Computed values for films that contain tungsten: work function, density of states near the Fermi level and surface energy

Calculated work function, density of states near the Fermi level and surface energy are given for 12 films that contain tungsten. The calculations were done with PBE in CP2K 2026.2.

| crystal | crystal structure | film | work function (eV) | DOS within 0.2 eV of the Fermi level (states/eV per atom) | surface energy (J/m²) |
|---|---|---|---|---|---|
| W2Mo(010) | Cmmm | 4.8 Å | 3.8 | 1.890 | 3.83 |
| TiV2W(110) | Heusler | 8.7 Å | 4.6 | 1.666 | 2.34 |
| NbW2(100) | I4/mmm | 4.8 Å | 3.7 | 1.576 | 3.59 |
| NbWSi4(010) | Cmmm | 4.0 Å | 4.6 | 1.038 | 2.20 |
| ReW2(001) | Fmmm | 19.9 Å | 5.0 | 0.847 | 3.39 |
| TaW(110) | CsCl type | 13.8 Å | 4.9 | 0.834 | 2.95 |
| WSiGe(100) | I4mm | 6.6 Å | 5.0 | 0.757 | 2.31 |
| PdWSi(010) | Pnma | 3.6 Å | 4.7 | 0.527 | 1.86 |
| TaWO4(010) | Cmmm | 7.1 Å | 5.2 | 0.396 | 1.18 |
| WSi2(001) | I4/mmm | 15.7 Å | 4.6 | 0.394 | 2.54 |
| WMoN2(110) | I4mm | 6.0 Å | 3.9 | 0.338 | 1.72 |
| Hf3WO8(010) | Cmmm | 3.5 Å | 4.9 | 0.211 | 1.15 |

When the crystals are compared, a higher surface energy is usually matched by a higher density of states near the Fermi level. Against this tendency, the density of states near the Fermi level of ReW2(001) (0.847 states/eV per atom) is lower than that of TiV2W(110) (1.666 states/eV per atom), although ReW2(001) has a higher surface energy (3.39 J/m² against 2.34 J/m²). The density of states near the Fermi level ranges from 0.211 states/eV per atom for Hf3WO8(010) to 1.890 states/eV per atom for W2Mo(010).